The table below gives the maximum shift of a host atom, outward shift of the neighbours and gap between filled and empty levels for 19 selenium vacancies in crystals that contain selenium, all of them calculated with LDA in CP2K 2026.2.

```
crystal       crystal structure                                             defect  max. shift of a host atom (Å)  mean outward shift of neighbours (Å)  gap between filled and empty levels (eV)
Zn3SeS2                    P3m1         Se vacancy (site 2 of 2), cell of 35 atoms                          0.584                                -0.465                                      1.35
Se                       P3_121                       Se vacancy, cell of 26 atoms                          0.179                                -0.072                                      0.00
Ga4TeSeS2                   R3m                       Se vacancy, cell of 31 atoms                          0.159                                -0.155                                      0.00
Bi3TeSe2                   P3m1         Se vacancy (site 3 of 4), cell of 35 atoms                          0.181                                -0.102                                      0.14
Pb2TeSe                    R-3m                       Se vacancy, cell of 27 atoms                          0.105                                -0.085                                      0.22
Sc2Sb4Te3Se6                 Cm         Se vacancy (site 5 of 6), cell of 29 atoms                          0.612                                -0.065                                      0.31
SnSe2                 CdI2 type                       Se vacancy, cell of 26 atoms                          0.242                                 0.227                                      0.00
BiSb3Se6                      –  Se vacancy (site 1 of 6), sheet, cell of 19 atoms                          0.119                                -0.055                                      0.35
ZrSe2                 CdI2 type                       Se vacancy, cell of 26 atoms                          0.293                                 0.293                                      0.00
Mo2TeSe3                   P3m1         Se vacancy (site 3 of 3), cell of 23 atoms                          0.040                                -0.029                                      0.00
Cd2TeSe                    C222         Se vacancy (site 2 of 2), cell of 23 atoms                          0.832                                -0.285                                      0.85
ZnCd5Te3Se3                  Cm         Se vacancy (site 2 of 3), cell of 35 atoms                          0.742                                -0.280                                      0.76
Mo4Te4Se3S                   Pm         Se vacancy (site 1 of 3), cell of 23 atoms                          0.059                                -0.040                                      0.00
SnSe                  rock salt                       Se vacancy, cell of 31 atoms                          0.401                                -0.168                                      0.00
BiSbTe2Se                    Cm         Se vacancy (3-fold site), cell of 29 atoms                          0.404                                -0.034                                      0.25
CdHgTeSe                   Pmm2                       Se vacancy, cell of 31 atoms                          0.881                                -0.143                                      0.57
CdSbSe3                       –                Se vacancy, sheet, cell of 29 atoms                          0.774                                -0.262                                      0.68
Mg5ZnCdSe7                 Imm2         Se vacancy (site 2 of 7), cell of 27 atoms                          1.061                                -0.270                                      0.63
InSe                        R3m         Se vacancy (site 1 of 2), cell of 27 atoms                          0.381                                -0.332                                      0.56
```

As a rule, though not without exception, a crystal with a larger gap between filled and empty levels also has a larger maximum shift of a host atom here. An exception is the Se vacancy in BiSb3Se6: its gap between filled and empty levels of 0.35 eV is larger than that of the Se vacancy in SnSe (0.00 eV), but its maximum shift of a host atom is smaller, 0.119 Å compared with 0.401 Å. With gaps between filled and empty levels of 0.57 eV and 0.56 eV, the Se vacancy in CdHgTeSe and the Se vacancy in InSe are almost alike in this respect. Their maximum shifts of a host atom, however, are distinctly different: 0.881 Å and 0.381 Å. I find a mean gap between filled and empty levels of 0.91 eV for the 3 crystals that contain zinc, and of 0.25 eV for the rest.